Substitution energy, maximum gap near the Fermi level and distance to the site's neighbours of copper-doped crystals

We calculated substitution energy, maximum gap near the Fermi level and distance to the site's neighbours for 9 copper-doped crystals with r2SCAN, using the unnamed plane-wave code. The table gives the results.

```json
[
  {"crystal": "Ag2S3", "crystal structure": "Fdd2", "defect": "Cu-doped, cell of 30 atoms", "substitution energy (eV)": -0.217, "max. gap near the Fermi level (eV)": 1.37, "mean distance to neighbours (Å)": 2.231},
  {"crystal": "CdHg2Te3", "crystal structure": "C2", "defect": "Cu-doped, cell of 24 atoms", "substitution energy (eV)": 0.918, "max. gap near the Fermi level (eV)": 0.82, "mean distance to neighbours (Å)": 2.525},
  {"crystal": "Pb7Te2S5", "crystal structure": "C2/m", "defect": "Cu-doped, cell of 28 atoms", "substitution energy (eV)": 1.662, "max. gap near the Fermi level (eV)": 0.81, "mean distance to neighbours (Å)": 2.817},
  {"crystal": "CdS", "crystal structure": "R3m", "defect": "Cu-doped, −0.75% biaxial strain in the (111) plane, cell of 32 atoms", "substitution energy (eV)": 1.735, "max. gap near the Fermi level (eV)": 1.30, "mean distance to neighbours (Å)": 2.306},
  {"crystal": "CdSe", "crystal structure": "wurtzite", "defect": "Cu-doped, cell of 36 atoms", "substitution energy (eV)": 1.826, "max. gap near the Fermi level (eV)": 0.87, "mean distance to neighbours (Å)": 2.436},
  {"crystal": "MgZnSe2", "crystal structure": "P3m1", "defect": "Cu-doped, cell of 36 atoms", "substitution energy (eV)": 2.002, "max. gap near the Fermi level (eV)": 1.90, "mean distance to neighbours (Å)": 2.450},
  {"crystal": "ZnSiN2", "crystal structure": "Pna2_1", "defect": "Cu-doped, cell of 32 atoms", "substitution energy (eV)": 2.253, "max. gap near the Fermi level (eV)": 2.81, "mean distance to neighbours (Å)": 2.047},
  {"crystal": "Mg2ZnO3", "crystal structure": "P-3m1", "defect": "Cu-doped, cell of 48 atoms", "substitution energy (eV)": 4.985, "max. gap near the Fermi level (eV)": 1.77, "mean distance to neighbours (Å)": 2.122},
  {"crystal": "SrTiO3", "crystal structure": "I4/mcm", "defect": "Cu-doped, cell of 40 atoms", "substitution energy (eV)": 10.107, "max. gap near the Fermi level (eV)": 1.51, "mean distance to neighbours (Å)": 1.945}
]
```

A larger distance to the site's neighbours generally goes with a smaller maximum gap near the Fermi level in this set. One exception is Cu-doped MgZnSe2 compared with Cu-doped Ag2S3: its distance to the site's neighbours is larger (2.450 Å against 2.231 Å), but its maximum gap near the Fermi level is larger (1.90 eV against 1.37 eV). Cu-doped CdSe and Cu-doped MgZnSe2 match closely in distance to the site's neighbours, at 2.436 Å and 2.450 Å, while their maximum gap near the Fermi level values, 0.87 eV and 1.90 eV, are clearly apart. Averaged over the 3 crystals that contain zinc, the maximum gap near the Fermi level is 2.16 eV. For the rest it is 1.11 eV.

The defects are neutral, and their energies are for atoms exchanged with the pure elements.